The table below holds the elastic constant C11, shear modulus and elastic constant C44 of 14 crystals of space group P3m1, obtained from MACE-MPA-0 calculations performed in MACE 0.3.16.

<table>
<tr><th>crystal</th><th>C11 (GPa)</th><th>shear modulus (GPa)</th><th>C44 (GPa)</th></tr>
<tr><td>ZrTiCrN3</td><td>390</td><td>115.76</td><td>130</td></tr>
<tr><td>Hf2NbC2N</td><td>505</td><td>174.20</td><td>183</td></tr>
<tr><td>TaCoRe</td><td>355</td><td>58.41</td><td>56</td></tr>
<tr><td>Zn2SeS</td><td>102</td><td>28.90</td><td>25</td></tr>
<tr><td>Al2SbP</td><td>108</td><td>31.27</td><td>31</td></tr>
<tr><td>Si12Sn3C</td><td>114</td><td>33.71</td><td>30</td></tr>
<tr><td>GaInSbN</td><td>74</td><td>19.99</td><td>20</td></tr>
<tr><td>AlCuAg</td><td>135</td><td>33.99</td><td>33</td></tr>
<tr><td>Al5Ga5As2C6</td><td>165</td><td>38.30</td><td>34</td></tr>
<tr><td>CoPtSi</td><td>310</td><td>57.82</td><td>76</td></tr>
<tr><td>Si20SnC3</td><td>123</td><td>34.15</td><td>33</td></tr>
<tr><td>Ga6Sb5As</td><td>90</td><td>25.52</td><td>22</td></tr>
<tr><td>Al3FePt4</td><td>210</td><td>50.73</td><td>54</td></tr>
<tr><td>Si3Sn2C3</td><td>147</td><td>34.72</td><td>24</td></tr>
</table>

A higher elastic constant C44 mostly goes with a higher elastic constant C11. The trend does not hold for Al2SbP and Si3Sn2C3. Although the elastic constant C44 of Al2SbP is higher (31 GPa versus 24 GPa), its elastic constant C11, 108 GPa, is lower than that of Si3Sn2C3, 147 GPa. Hf2NbC2N has the highest elastic constant C44 in the table at 183 GPa, while GaInSbN has the lowest at 20 GPa. Averaged over the 3 crystals that contain nitrogen, the elastic constant C44 is 111 GPa. The remaining crystals average 38 GPa.